For 16 films that contain strontium, the band gap, density of states near the Fermi level and mean nearest-neighbour distance were calculated with r2SCAN in VASP. The results are listed in the table below.

\begin{tabular}{lrrrrr}
\hline
crystal & crystal structure & film & band gap (eV) & DOS within 0.2 eV of the Fermi level (states/eV per atom) & mean nearest-neighbour distance (Å) \\
\hline
SrCa3(111) & Cu3Au type & 6.4 Å & 0.0 & 1.474 & 3.8594 \\
SrCd(110) & CsCl type & 14.0 Å & 0.0 & 0.696 & 3.4257 \\
SrZrPI(11-20) & R3m & 6.1 Å & 0.0 & 0.621 & 2.7769 \\
SrAlSi(11-20) & P-6m2 & 8.5 Å & 0.0 & 0.432 & 2.7308 \\
SrCu2Sb2(100) & P4/nmm & 9.1 Å & 0.0 & 0.420 & 2.7306 \\
Sr2AlPd2(100) & Fdd2 & 5.1 Å & 0.0 & 0.616 & 2.7003 \\
SrAuSi3(100) & I4mm & 4.4 Å & 0.0 & 0.477 & 2.6538 \\
SrPd2As2(100) & I4/mmm & 6.5 Å & 0.0 & 0.446 & 2.6244 \\
SrSi2(110) & I4\_1/amd & 4.7 Å & 0.0 & 0.360 & 2.6093 \\
SrPd2BiP(110) & I4mm & 6.6 Å & 0.0 & 0.372 & 2.5763 \\
SrCu2As2(100) & I4/mmm & 6.2 Å & 0.0 & 0.367 & 2.5463 \\
SrCaN(110) & P2/m & 9.5 Å & 0.0 & 0.415 & 2.4123 \\
Sr2VO4(001) & I4/mmm & 12.6 Å & 0.0 & 0.324 & 2.1153 \\
Sr2CrO4(001) & I4/mmm & 18.8 Å & 0.0 & 0.440 & 2.1040 \\
Sr2CuO4(001) & I4/mmm & 12.2 Å & 0.0 & 0.412 & 2.0960 \\
SrHfB2C2(11-20) & P-3m1 & 8.9 Å & 0.0 & 0.298 & 1.9765 \\
\hline
\end{tabular}

No crystal in the table exceeds the mean nearest-neighbour distance of SrCa3(111), which is 3.8594 Å, and none falls below that of SrHfB2C2(11-20), which is 1.9765 Å. Crystals with a larger mean nearest-neighbour distance tend to have a higher density of states near the Fermi level. Compare SrSi2(110) (mean nearest-neighbour distance 2.6093 Å, density of states near the Fermi level 0.360 states/eV per atom) with Sr2CrO4(001) (mean nearest-neighbour distance 2.1040 Å, density of states near the Fermi level 0.440 states/eV per atom). The mean nearest-neighbour distance is larger for SrSi2(110), but the density of states near the Fermi level is lower, contrary to the tendency.